Elastic constant C11 and maximum zone-centre phonon frequency without LO shift of crystals of space group P3m1 that contain carbon

Calculations with MACE-MPA-0 in MACE provide the elastic constant C11 and maximum zone-centre phonon frequency without LO shift of 9 crystals of space group P3m1 that contain carbon, which are given in the table below. Unlike the other columns, the mean atomic mass is not calculated but taken from the formula.

```
crystal	mean atomic mass (u)	C11 (GPa)	max. phonon at Γ, no LO shift (cm⁻¹)
RuMoSiC	59.3	343	421
HfNb2SiC2	69.4	337	566
HfNb2CN2	67.4	465	569
HfV2SiC2	55.4	287	579
Ti3W3C2N4	64.6	400	598
TaNb3SiC3	65.5	425	605
TiNbWC3	60.1	541	635
ZrTaCN	74.5	526	642
TaNbC2	74.5	606	691
```

The elastic constant C11 is highest for TaNbC2, at 606 GPa, and lowest for HfV2SiC2, at 287 GPa. In general, a higher elastic constant C11 goes together with a higher maximum zone-centre phonon frequency without LO shift. Compare RuMoSiC with HfV2SiC2. The elastic constant C11 is higher for RuMoSiC (343 GPa, against 287 GPa), while the maximum zone-centre phonon frequency without LO shift of RuMoSiC is lower (421 cm⁻¹, against 579 cm⁻¹). A further exception is found when HfNb2CN2 is compared with Ti3W3C2N4: HfNb2CN2 has the higher elastic constant C11 (465 GPa against 400 GPa), yet its maximum zone-centre phonon frequency without LO shift is lower than that of Ti3W3C2N4 (569 cm⁻¹ against 598 cm⁻¹). The elastic constant C11 of RuMoSiC, 343 GPa, lies close to that of HfNb2SiC2, 337 GPa. The maximum zone-centre phonon frequency without LO shift, however, is 421 cm⁻¹ for RuMoSiC and 566 cm⁻¹ for HfNb2SiC2.